Table of calculated lattice parameters c: crystals of space group P2/m that contain ruthenium

For 8 crystals of space group P2/m that contain ruthenium, the lattice parameters c were calculated with SevenNet-0, using SevenNet. The results are given in the table below. The mean atomic mass column follows from the chemical formula and does not depend on the calculations.

| crystal | mean atomic mass (u) | c (Å) |
|---|---|---|
| TiIrRu2O8 | 48 | 9.20 |
| Al6Cu4IrRu | 59 | 7.50 |
| Al6CoCu4Ru | 48 | 7.34 |
| Al6NiCu4Ru | 48 | 7.28 |
| Al5Co2Ru3 | 56 | 6.62 |
| Al3Co2CuRu2 | 58 | 6.51 |
| RhRu | 102 | 6.44 |
| Co5Ru | 66 | 6.10 |

The lattice parameter c and the mean atomic mass mostly move in opposite directions. A crystal with a larger lattice parameter c usually has a lower mean atomic mass. Comparing Al6Cu4IrRu with Al6NiCu4Ru shows an exception. The lattice parameter c of Al6Cu4IrRu is larger (7.50 Å against 7.28 Å), while its mean atomic mass is higher (59 u against 48 u). The lattice parameter c ranges from 6.10 Å for Co5Ru to 9.20 Å for TiIrRu2O8.

Whether all of these crystals can be made is not something these calculations can tell. Some of them are known only on paper.